Calculated mean nearest-neighbour distance, minimum optical phonon frequency, transverse speed of sound and shear modulus for crystals that contain palladium

The table lists the mean nearest-neighbour distance, minimum optical phonon frequency, transverse speed of sound and shear modulus of 10 crystals that contain palladium, all calculated with EAM in LAMMPS.

| crystal | mean nearest-neighbour distance (Å) | min. optical phonon at Γ (cm⁻¹) | transverse speed of sound (km/s) | shear modulus (GPa) |
|---|---|---|---|---|
| Co3Ni4Pd (P2/m) | 2.4960 | 118.3 | 2.6 | 64.70 |
| FeNi2Pd (R3m) | 2.5232 | 71.0 | 2.3 | 52.09 |
| Fe2Co2Pd (R3m) | 2.5324 | 62.4 | 2.3 | 49.02 |
| Fe3CoNiPd (Cm) | 2.5348 | 123.8 | 2.2 | 43.08 |
| Cu7Pd (Fm-3m) | 2.5878 | 77.0 | 1.9 | 35.22 |
| FeNiPd2 (P2/m) | 2.6407 | 76.1 | 2.2 | 50.20 |
| FePd2Pt (Pmmm) | 2.6506 | 91.7 | 2.2 | 64.44 |
| CuPd3 (Pmmm) | 2.6841 | 88.1 | 2.1 | 48.66 |
| AgAu3Pd2 (C2/m) | 2.8211 | 67.0 | 1.5 | 35.97 |
| Au7Pd (Fm-3m) | 2.8683 | 51.7 | 1.3 | 30.49 |

As the transverse speed of sound goes up, the mean nearest-neighbour distance mostly goes down. The trend fails for FePd2Pt and Cu7Pd. FePd2Pt leads in transverse speed of sound, 2.2 km/s to 1.9 km/s, and yet its mean nearest-neighbour distance of 2.6506 Å is larger than the 2.5878 Å of Cu7Pd. The largest mean nearest-neighbour distance belongs to Au7Pd, at 2.8683 Å, and the smallest mean nearest-neighbour distance to Co3Ni4Pd, at 2.4960 Å.